**Results for crystals of four elements: density of states near the Fermi level and net spin moment per atom**

The table lists the density of states near the Fermi level and net spin moment per atom of 21 crystals of four elements, calculated with optB88-vdW in SIESTA 5.4.2. The geometries come from an earlier relaxation with PBEsol. No calculation is needed for the mean atomic mass, which follows from the formula. Some of these crystals exist only on paper, and calculations of this kind cannot show whether all of them can be made.

| crystal | DOS within 0.2 eV of the Fermi level (states/eV per atom) | net moment per atom (μB) | mean atomic mass (u) |
|---|---|---|---|
| MnFeCo3Pd3 (P4mm) | 1.0 | 1.49 | 75.9 |
| Mn2CoRuGe2 (P-6m2) | 0.7 | 0.93 | 69.2 |
| MnFeNiPd (P4mm) | 0.7 | 1.85 | 69.0 |
| Ca3TiAs2C (P-6m2) | 0.6 | 0.16 | 47.1 |
| Fe3NiPdPt (P4mm) | 1.0 | 1.66 | 88.0 |
| Co3Pd3Si2Ge (Pm) | 0.8 | 0.19 | 69.4 |
| La2MnSiO6 (P4/mmm) | 0.2 | 0.33 | 45.7 |
| Mn2Ni4AuSi (R-3m) | 0.7 | 0.98 | 71.2 |
| Mn2CoIrGe2 (P-6m2) | 0.7 | 0.99 | 84.4 |
| Al4CoNiPd2 (I4mm) | 0.5 | 0.05 | 54.8 |
| TiCrCN (R3m) | 0.7 | 0.43 | 31.5 |
| NbCrMoN3 (Imm2) | 0.4 | 0.45 | 47.1 |
| ZrNbCrN3 (Imm2) | 0.5 | 0.35 | 46.4 |
| Mn2CoRhGe2 (P-6m2) | 0.7 | 1.01 | 69.5 |
| Fe2Ni4PtIr (Pmm2) | 1.0 | 1.10 | 91.7 |
| MnFe2Ni4Pt (Pmm2) | 1.0 | 1.42 | 74.6 |
| Al4CoNiPt2 (I4mm) | 0.4 | 0.07 | 77.0 |
| SrRu2PbO6 (I-42m) | 0.6 | 0.28 | 59.3 |
| Ba2CoHgO4 (P4/mmm) | 0.4 | 0.22 | 74.8 |
| MnFePd3Pt3 (Amm2) | 0.7 | 1.07 | 126.9 |
| CdCoIrSi (P4mm) | 0.5 | 0.03 | 97.9 |

The density of states near the Fermi level and the net spin moment per atom tend to increase together across the table. An exception is Co3Pd3Si2Ge: its density of states near the Fermi level is higher than that of NbCrMoN3 (0.8 states/eV per atom against 0.4 states/eV per atom), yet its net spin moment per atom is smaller (0.19 μB against 0.45 μB).